Listed below are the band gap, maximum zone-centre phonon frequency without LO shift and volume per atom of 20 crystals that contain potassium. The values were calculated with SIESTA 5.4.2 at the LDA level. The volumes calculated with LDA are expected to be somewhat smaller than in experiment, which makes the densities slightly too high.

\begin{tabular}{lrrr}
\hline
crystal & band gap (eV) & max. phonon at Γ, no LO shift (cm⁻¹) & volume per atom (Å³) \\
\hline
KMgBi (P4/nmm) & 0.478 & 260 & 31.50 \\
K2BaS2 (P-3m1) & 2.776 & 211 & 30.39 \\
KCdSb (P4/nmm) & 0.000 & 156 & 29.49 \\
KNaSe (P4/nmm) & 2.062 & 201 & 29.32 \\
KIn2Cl3 (Immm) & 1.865 & 160 & 29.16 \\
K2ZnCdAs2 (P-6m2) & 0.000 & 246 & 26.41 \\
K2ZnHgAs2 (P-6m2) & 0.000 & 220 & 26.40 \\
KCd4P3 (R-3m) & 0.000 & 286 & 22.48 \\
K2PtC2 (P-3m1) & 0.920 & 1817 & 22.39 \\
KMgHBr2 (Pmmm) & 3.924 & 1342 & 21.91 \\
KAg2Cl3 (Immm) & 1.605 & 264 & 21.76 \\
KGaSeO (Pmm2) & 0.000 & 441 & 21.56 \\
KAu5 (P6/mmm) & 0.000 & 199 & 20.54 \\
KGaSO (Pmm2) & 0.000 & 472 & 19.67 \\
KInO2 (R-3m) & 0.560 & 524 & 16.52 \\
KTiCuN2 (P-4m2) & 1.131 & 560 & 15.10 \\
KBa2BrO6 (Fm-3m) & 1.387 & 679 & 14.32 \\
K2TaBiO6 (P4/mmm) & 0.000 & 748 & 13.47 \\
KScO2 (R-3m) & 3.535 & 540 & 12.96 \\
KNbO3 (cubic perovskite) & 1.428 & 522 & 12.43 \\
\hline
\end{tabular}

A larger volume per atom is generally accompanied by a lower maximum zone-centre phonon frequency without LO shift, although the trend is not strict. An exception is provided by K2PtC2 and KNbO3: K2PtC2 has the larger volume per atom (22.39 Å³ against 12.43 Å³), yet its maximum zone-centre phonon frequency without LO shift is higher (1817 cm⁻¹ against 522 cm⁻¹).